### Films with (100) faces: electron affinity, ionisation energy and minimum direct gap

The following table collects calculated electron affinity, ionisation energy and minimum direct gap for 7 films with (100) faces. We obtain them with BLYP in SIESTA. Before these calculations, the crystal structures were relaxed with PBEsol.

```
crystal,crystal structure,film,electron affinity (eV),ionisation energy (eV),minimum direct gap (eV)
GaCuO2(100),Pna2_1,5.3 Å,4.06,4.58,0.53
KCu3S2(100),C2/m,19.8 Å,2.46,3.04,0.64
Al3As2P(100),I-4m2,7.9 Å,3.72,5.07,1.80
BaCdPF(100),P4/nmm,6.4 Å,2.32,3.19,0.96
Na5Br2Cl3(100),C2/m,9.1 Å,1.25,5.89,4.65
NbCoO4(100),C2/m,5.8 Å,6.48,6.72,0.24
NbGaO4(100),I-4m2,3.8 Å,3.73,7.62,4.04
```

Crystals with a larger electron affinity mostly have a smaller minimum direct gap. Compare NbGaO4(100) with KCu3S2(100): the electron affinity is 3.73 eV for NbGaO4(100) and 2.46 eV for KCu3S2(100), while the minimum direct gap is 4.04 eV and 0.64 eV. So the crystal with the larger electron affinity here has the larger minimum direct gap. A similar electron affinity, 3.72 eV for Al3As2P(100) and 3.73 eV for NbGaO4(100), does not bring a similar minimum direct gap. The values are 1.80 eV and 4.04 eV. The smallest minimum direct gap belongs to NbCoO4(100) (0.24 eV), the largest minimum direct gap to Na5Br2Cl3(100) (4.65 eV).